# Calculated gap between filled and empty levels and maximum atomic spin moment of point defects in crystals that contain oxygen

For 11 point defects in crystals that contain oxygen, gap between filled and empty levels and maximum atomic spin moment were calculated with HSE06 using the unnamed plane-wave code. The results are given below.

```json
[
  {"crystal": "LiTaO3", "crystal structure": "R3c", "defect": "Co-doped, cell of 40 atoms", "gap between filled and empty levels (eV)": 0.0, "max. spin moment of an atom (μB)": 2.84},
  {"crystal": "BaO", "crystal structure": "NiAs type", "defect": "Rb-doped, cell of 36 atoms", "gap between filled and empty levels (eV)": 0.0, "max. spin moment of an atom (μB)": 0.08},
  {"crystal": "InGaZnO4", "crystal structure": "R3m", "defect": "Li-doped, cell of 49 atoms", "gap between filled and empty levels (eV)": 0.3, "max. spin moment of an atom (μB)": 0.37},
  {"crystal": "Ca2SnO4", "crystal structure": "Pbam", "defect": "Cd-doped, cell of 28 atoms", "gap between filled and empty levels (eV)": 0.6, "max. spin moment of an atom (μB)": 0.32},
  {"crystal": "TiO2", "crystal structure": "Pnma", "defect": "6.25% Sb", "gap between filled and empty levels (eV)": 1.2, "max. spin moment of an atom (μB)": 0.35},
  {"crystal": "ZnO", "crystal structure": "zinc blende", "defect": "Mn-doped, cell of 54 atoms", "gap between filled and empty levels (eV)": 1.7, "max. spin moment of an atom (μB)": 4.24},
  {"crystal": "Ni2SiO4", "crystal structure": "spinel", "defect": "Pt-doped, cell of 28 atoms", "gap between filled and empty levels (eV)": 2.3, "max. spin moment of an atom (μB)": 1.75},
  {"crystal": "AuPO4", "crystal structure": "C2/c", "defect": "Sn-doped, cell of 36 atoms", "gap between filled and empty levels (eV)": 2.3, "max. spin moment of an atom (μB)": 0.53},
  {"crystal": "Mg2V2O7", "crystal structure": "C2/m", "defect": "F-doped, cell of 33 atoms", "gap between filled and empty levels (eV)": 2.6, "max. spin moment of an atom (μB)": 0.76},
  {"crystal": "SiO2", "crystal structure": "C2/c", "defect": "Br-doped, cell of 36 atoms", "gap between filled and empty levels (eV)": 2.7, "max. spin moment of an atom (μB)": 0.14},
  {"crystal": "MgO", "crystal structure": "rock salt", "defect": "V-doped, cell of 54 atoms", "gap between filled and empty levels (eV)": 3.3, "max. spin moment of an atom (μB)": 2.38}
]
```

Within this set, gap between filled and empty levels does not follow maximum atomic spin moment in any clear way.